### Computed gap between filled and empty levels and maximum atomic spin moment for a set of aluminium vacancies in crystals that contain nitrogen

In this example, 8 aluminium vacancies in crystals that contain nitrogen are compared. Their gap between filled and empty levels and maximum atomic spin moment were calculated with PBEsol, using VASP.

| crystal | crystal structure | defect | gap between filled and empty levels (eV) | max. spin moment of an atom (μB) |
|---|---|---|---|---|
| Mg3Al2N4 | C2/c | Al vacancy, cell of 35 atoms | 0.000 | 0.3 |
| Ta3Al3N8 | Pm | Al vacancy (site 3 of 3), cell of 41 atoms | 0.000 | 0.5 |
| Al4GaIn7N12 | P3m1 | Al vacancy (site 1 of 2), cell of 23 atoms | 0.000 | 0.5 |
| Al3Ga2InN6 | Cm | Al vacancy (site 2 of 3), cell of 35 atoms | 0.018 | 0.4 |
| Al7GaN8 | Cm | Al vacancy (site 2 of 7), cell of 31 atoms | 0.154 | 0.3 |
| ScAl2Ga3N6 | Cm | Al vacancy (site 1 of 2), cell of 35 atoms | 0.251 | 0.5 |
| AlN | wurtzite | Al vacancy, +2.4% biaxial strain in the (0001) plane, cell of 47 atoms | 0.421 | 0.4 |
| Al2GaN3 | Cmc2_1 | Al vacancy (site 1 of 2), cell of 47 atoms | 0.484 | 0.4 |

The maximum atomic spin moment does not follow the gap between filled and empty levels in any clear way for the crystals listed here.